Using WC as implemented in FLEUR, we obtain the densities of states near the Fermi level of 10 crystals that contain carbon, shown in the table. All crystal structures are relaxed beforehand with r2SCAN. The mean atomic mass is fixed by the formula and needs no calculation.

```
crystal   structure  mean atomic mass (u)  DOS within 0.2 eV of the Fermi level (states/eV per atom)
Hf4TiC5        Immm                 82.19                                                      0.145
Al2HgC2       P-3m1                 55.72                                                      0.172
HfTaNbC3       P3m1                 81.40                                                      0.282
HfTi3C4        Pmmm                 46.27                                                      0.287
TaNb4CN4       P3m1                 62.06                                                      0.308
Ti2CN          R-3m                 30.44                                                      0.333
Ti4C3          Cmmm                 32.50                                                      0.445
Nb4CN2       I4/mmm                 58.81                                                      0.472
V6CN2         P-31m                 38.41                                                      0.535
VC        rock salt                 31.48                                                      0.564
```

A higher density of states near the Fermi level largely goes together with a lower mean atomic mass, though not for every pair of crystals. V6CN2 departs from this trend: its density of states near the Fermi level is higher than that of Ti2CN (0.535 states/eV per atom against 0.333 states/eV per atom), yet its mean atomic mass is higher (38.41 u against 30.44 u). For the 3 crystals that contain hafnium, we find a mean density of states near the Fermi level of 0.238 states/eV per atom. The remaining crystals average 0.404 states/eV per atom.